## Calculated maximum zone-centre phonon frequency without LO shift and formation energy for crystals of space group P4mm

For 14 crystals of space group P4mm, SevenNet-l3i5 calculations in SevenNet yield the maximum zone-centre phonon frequency without LO shift and formation energy shown in the table.

```
crystal       max. phonon at Γ, no LO shift (cm⁻¹)  formation energy (eV/atom)
MnCdFePb                                       165                        0.48
CdFeCoPb                                       173                        0.46
FeCu2MoSb2                                     224                        0.26
Ba2CoNiSe4                                     227                       −1.12
MnFeCo3Ni3                                     257                       −0.01
NaBiCl2F2                                      307                       −1.91
Fe3CoNiPt                                      310                       −0.14
Ti2Al5Ni2Rh5                                   365                       −0.89
Ti2Al5Cu2Rh5                                   366                       −0.80
CuPO2                                          500                       −0.42
SrMg2N2                                        575                       −0.62
HfSnPb2O6                                      733                       −1.98
CaTaNO2                                        760                       −2.31
ZrTi2Pb3O9                                     895                       −2.34
```

In general, where the maximum zone-centre phonon frequency without LO shift is higher, the formation energy is lower. Compare CuPO2 and Ba2CoNiSe4. The maximum zone-centre phonon frequency without LO shift of CuPO2 is higher, 500 cm⁻¹ against 227 cm⁻¹, yet its formation energy of −0.42 eV/atom is higher than the −1.12 eV/atom of Ba2CoNiSe4. The formation energy ranges from −2.34 eV/atom for ZrTi2Pb3O9 up to 0.48 eV/atom for MnCdFePb. Averaged over the 5 crystals that contain iron, the formation energy is 0.21 eV/atom. The other crystals average −1.38 eV/atom.